Listed in the table are the formation energy and mean nearest-neighbour distance of 16 crystals that contain rhodium, computed with PBE using the GPAW code. Unlike the other columns, the mean atomic mass needs no calculation of this kind, since it is fixed by the formula.

| crystal | structure | mean atomic mass (u) | formation energy (eV/atom) | mean nearest-neighbour distance (Å) |
|---|---|---|---|---|
| CoRh | P4/mmm | 80.92 | 0.08 | 2.6079 |
| Pd3Rh | Cu3Au type | 105.54 | 0.07 | 2.7690 |
| Co9RhIr2 | P-62m | 84.81 | 0.05 | 2.5085 |
| Co2NiRh | P3m1 | 69.87 | 0.05 | 2.4994 |
| Co2NiRh | Pmm2 | 69.87 | 0.02 | 2.5237 |
| RhGe | wurtzite | 87.77 | 0.00 | 2.3797 |
| Fe2PdRh | P4/mmm | 80.25 | −0.03 | 2.6488 |
| Rh3Re | P6_3/mmc | 123.74 | −0.08 | 2.6820 |
| RhBi | NiAs type | 155.94 | −0.17 | 2.8063 |
| AlCuRh | Fmmm | 64.48 | −0.19 | 2.5234 |
| InRh2Ge3 | Fmm2 | 89.75 | −0.28 | 2.6577 |
| Al4NiRhMo2 | R-3m | 57.68 | −0.29 | 2.5932 |
| RhO2 | rutile | 44.97 | −0.73 | 1.9737 |
| Al6NiRh2Ru3 | Immm | 60.80 | −0.82 | 2.5725 |
| Al2RhRu | Heusler | 64.49 | −0.88 | 2.6022 |
| MgRh2O4 | spinel | 42.02 | −1.21 | 2.0417 |

- The mean nearest-neighbour distance is largest for RhBi (2.8063 Å) and smallest for RhO2 (1.9737 Å).
- Crystals with a higher mean atomic mass tend to have a larger mean nearest-neighbour distance as well, although the trend is not strict.
- One exception is worth pointing out: RhGe has a higher mean atomic mass than Al4NiRhMo2 (87.77 u against 57.68 u), but its mean nearest-neighbour distance is smaller, 2.3797 Å compared with 2.5932 Å.